### Calculated mean nearest-neighbour distance and band gap of films that contain cadmium

For 9 films that contain cadmium, the mean nearest-neighbour distance and band gap were calculated in VASP 6.6.1 with PBEsol. The results are tabulated here.

| crystal | crystal structure | film | mean nearest-neighbour distance (Å) | band gap (eV) |
|---|---|---|---|---|
| CdSnTeSe(11-20) | R3m | 4.3 Å | 2.668 | 1.4 |
| CdTe(10-10) | wurtzite | 15.9 Å | 2.779 | 1.1 |
| CrCdSe2(11-20) | R3m | 8.3 Å | 2.494 | 0.0 |
| MgZnCd2S4(11-20) | P3m1 | 4.0 Å | 2.354 | 2.8 |
| CdHg2Te3(010) | Imm2 | 20.8 Å | 2.793 | 0.3 |
| MgCdTeS(11-20) | P3m1 | 4.3 Å | 2.486 | 2.7 |
| V2Cd2O7(110) | C2/m | 10.9 Å | 1.803 | 2.6 |
| Al2CdSnSb4(010) | Cm | 6.7 Å | 2.698 | 0.0 |
| MgCd2Ag9(111) | – | 7 Å, Cd at the surface | 2.877 | 0.0 |

A larger mean nearest-neighbour distance mostly goes with a smaller band gap in this table. Compare CdTe(10-10) and CrCdSe2(11-20): mean nearest-neighbour distance 2.779 Å against 2.494 Å, band gap 1.1 eV against 0.0 eV. Despite the larger mean nearest-neighbour distance, CdTe(10-10) has the larger band gap. Although CdSnTeSe(11-20) and Al2CdSnSb4(010) are close in mean nearest-neighbour distance (2.668 Å and 2.698 Å), the band gap of CdSnTeSe(11-20) is 1.4 eV and that of Al2CdSnSb4(010) is 0.0 eV.